## Effective electron mass and band gap for a set of crystals that contain oxygen

The table lists the effective electron mass and band gap of 19 crystals that contain oxygen, calculated with vdW-DF2 in SIESTA. All structures were relaxed with r2SCAN before these calculations.

```
crystal     structure  electron mass (mₑ)  band gap (eV)
Ba3ZrSn2O9     P4/mmm               0.243            1.3
Ba3ZrHf2O9     P4/mmm               0.536            3.4
K2NbSbO6         Amm2               0.252            0.5
Sc2TaBiO8         I-4               1.573            1.7
TiSiO4         I4_1md               2.054            1.5
LaBi3O8            Cm               1.820            0.8
TiSi3O8          Immm               1.650            1.7
NaSbO3           Cmcm               0.485            1.0
Ti3SiO8          Immm               1.316            1.5
SiO2         P4_2/mnm               0.531            5.8
Mg3Zn4CdO8         Pm               0.252            1.7
Sc2TaNbO8          P2               1.892            3.6
Ba3ZrTi2O9       Pmm2               0.762            2.1
HfGeO4           Cmmm               0.340            1.5
TiRuO3            R3c               1.383            0.5
Y2ScAg3O6        C2/m               0.599            2.5
LaAlO3           R-3c               0.969            4.0
ZrHfTi2O8        C2/m               1.212            2.2
KNaNb2O6           R3               0.787            2.4
```

Within this set, the effective electron mass does not follow the band gap in any clear way.